Crystals that contain carbon, computed mean nearest-neighbour distance and density

For 9 crystals that contain carbon, the mean nearest-neighbour distance and density were calculated with r2SCAN+SOC using VASP. The results are collected in the following table. The mean atomic mass is not a product of the calculations. It is fixed by the chemical formula. The calculations say nothing about whether all of these crystals can be made. Some of them have not been made and exist only as proposals.

| crystal | structure | mean nearest-neighbour distance (Å) | density (g/cm³) | mean atomic mass (u) |
|---|---|---|---|---|
| NaSeCN | R3m | 1.6866 | 2.5 | 32.0 |
| NaCNO | R3m | 1.5044 | 2.0 | 16.3 |
| MoC | zinc blende | 2.0235 | 7.0 | 54.0 |
| HfTi4CN4 | R3m | 2.1494 | 7.2 | 43.8 |
| SiSnC2 | P-4m2 | 1.9858 | 5.5 | 42.7 |
| Si5Sn4C | Cm | 2.2965 | 4.6 | 62.7 |
| NaCSN | R3m | 1.6327 | 1.7 | 20.3 |
| SiPbC2 | P-4m2 | 2.0154 | 7.7 | 64.8 |
| SnC | zinc blende | 2.1907 | 6.7 | 65.4 |

The mean nearest-neighbour distance ranges from 1.5044 Å for NaCNO to 2.2965 Å for Si5Sn4C. In most cases, a crystal with a higher mean atomic mass also has a larger mean nearest-neighbour distance. SiPbC2 and HfTi4CN4 run against this tendency. SiPbC2 has the higher mean atomic mass of the two (64.8 u against 43.8 u), yet its mean nearest-neighbour distance is smaller (2.0154 Å against 2.1494 Å).